# Calculated mean nearest-neighbour distance, surface energy, ionisation energy and electron affinity for films with (110) faces

The table lists the mean nearest-neighbour distance, surface energy, ionisation energy and electron affinity of 13 films with (110) faces, calculated with LDA in VASP.

<table>
<tr><th>crystal</th><th>crystal structure</th><th>film</th><th>mean nearest-neighbour distance (Å)</th><th>surface energy (J/m²)</th><th>ionisation energy (eV)</th><th>electron affinity (eV)</th></tr>
<tr><td>SiO2(110)</td><td>rutile</td><td>14.7 Å</td><td>1.73</td><td>1.7</td><td>8.166</td><td>4.3</td></tr>
<tr><td>HfSiO4(110)</td><td>I4_1/amd</td><td>4.6 Å</td><td>1.72</td><td>1.6</td><td>8.142</td><td>4.2</td></tr>
<tr><td>LuYN2(110)</td><td>P4/mmm</td><td>7.1 Å</td><td>2.30</td><td>1.3</td><td>3.446</td><td>3.3</td></tr>
<tr><td>LuPtBi(110)</td><td>half-Heusler</td><td>9.2 Å</td><td>2.74</td><td>1.3</td><td>4.007</td><td>3.9</td></tr>
<tr><td>ScAlN2(110)</td><td>P4/mmm</td><td>8.5 Å</td><td>2.05</td><td>1.3</td><td>3.841</td><td>2.7</td></tr>
<tr><td>ScInN2(110)</td><td>P4/mmm</td><td>4.5 Å</td><td>2.17</td><td>1.2</td><td>4.076</td><td>4.0</td></tr>
<tr><td>In2Si2O7(110)</td><td>C2/m</td><td>15.4 Å</td><td>1.71</td><td>1.1</td><td>7.596</td><td>5.2</td></tr>
<tr><td>HfO2(110)</td><td>rutile</td><td>6.8 Å</td><td>1.97</td><td>1.1</td><td>7.835</td><td>3.9</td></tr>
<tr><td>AlP(110)</td><td>zinc blende</td><td>9.7 Å</td><td>2.33</td><td>1.1</td><td>5.861</td><td>4.9</td></tr>
<tr><td>MgZnO2(110)</td><td>P4/mmm</td><td>10.5 Å</td><td>2.09</td><td>1.0</td><td>4.740</td><td>3.4</td></tr>
<tr><td>TiO2(110)</td><td>P4_2/mnm</td><td>16.1 Å</td><td>1.88</td><td>0.9</td><td>7.630</td><td>6.0</td></tr>
<tr><td>BaS(110)</td><td>rock salt</td><td>4.4 Å</td><td>2.91</td><td>0.7</td><td>4.205</td><td>1.8</td></tr>
<tr><td>CsCl(110)</td><td>CsCl type</td><td>8.4 Å</td><td>3.41</td><td>0.2</td><td>5.642</td><td>1.2</td></tr>
</table>

- The largest mean nearest-neighbour distance belongs to CsCl(110), the smallest to In2Si2O7(110).
- Mean nearest-neighbour distance and electron affinity mostly move in opposite directions here.
- AlP(110) runs against this: its mean nearest-neighbour distance is larger than that of HfO2(110) (2.33 Å against 1.97 Å), but its electron affinity is larger (4.9 eV against 3.9 eV).
- Another pair runs against the tendency: LuPtBi(110) has the larger mean nearest-neighbour distance (2.74 Å, against 2.05 Å for ScAlN2(110)) but the larger electron affinity (3.9 eV, against 2.7 eV).